Here are 9 crystals of space group R3m that contain selenium, with their band gap and formation energy as calculated with r2SCAN using VASP.

\begin{tabular}{lrr}
\hline
crystal & band gap (eV) & formation energy (eV/atom) \\
\hline
Zn3CdSeS3 & 2.0 & -0.88 \\
Tl3Se3N & 0.2 & 0.05 \\
Hg5Te4Se & 0.0 & -0.19 \\
Hg5Se2S3 & 0.0 & -0.21 \\
Al3AsSe3 & 0.0 & -0.03 \\
AgAuSeS & 0.0 & 0.10 \\
Ca2TeSe & 3.1 & -1.81 \\
Lu3AsSe3 & 1.0 & -1.70 \\
GeSn4Te4Se & 0.4 & -0.23 \\
\hline
\end{tabular}

By and large, the larger the band gap, the lower the formation energy. The tendency has exceptions, among them Tl3Se3N and Hg5Se2S3. Although the band gap of Tl3Se3N is larger, at 0.2 eV against 0.0 eV, its formation energy is higher: 0.05 eV/atom against -0.21 eV/atom.